Computed maximum atomic spin moment, volume per atom and formation energy for a set of crystals that contain lead

We calculated the maximum atomic spin moment, volume per atom and formation energy of 6 crystals that contain lead with PBEsol in GPAW. The results are collected in the table below. The mean atomic mass follows from the chemical formula alone, so it is not a calculated result.

| crystal | structure | max. spin moment of an atom (μB) | volume per atom (Å³) | mean atomic mass (u) | formation energy (eV/atom) |
|---|---|---|---|---|---|
| Sr2FePbO6 | I4/m | 2.694 | 12.9 | 53.4 | −1.8686 |
| BaRu2PbO6 | P4_2/mcm | 1.025 | 12.4 | 64.3 | −1.4079 |
| HfFePb | P-62m | 1.631 | 18.4 | 147.2 | 0.1124 |
| FePb2TeSe2 | P3m1 | 3.055 | 25.3 | 126.0 | −0.1815 |
| MnHg2Pb2 | Fmmm | 2.826 | 25.2 | 174.1 | 0.2186 |
| MnNiRhPb | F-43m | 3.552 | 15.0 | 105.9 | 0.0865 |

Of all crystals in the table, FePb2TeSe2 has the largest volume per atom and BaRu2PbO6 the smallest. When the crystals are compared by mean atomic mass, those with a higher mean atomic mass mostly also have a larger volume per atom. BaRu2PbO6 and Sr2FePbO6 do not follow this tendency. BaRu2PbO6 has the higher mean atomic mass (64.3 u against 53.4 u), but its volume per atom is smaller (12.4 Å³ against 12.9 Å³).

Some of these crystals exist only on paper. Calculations like these do not show which of them can be made.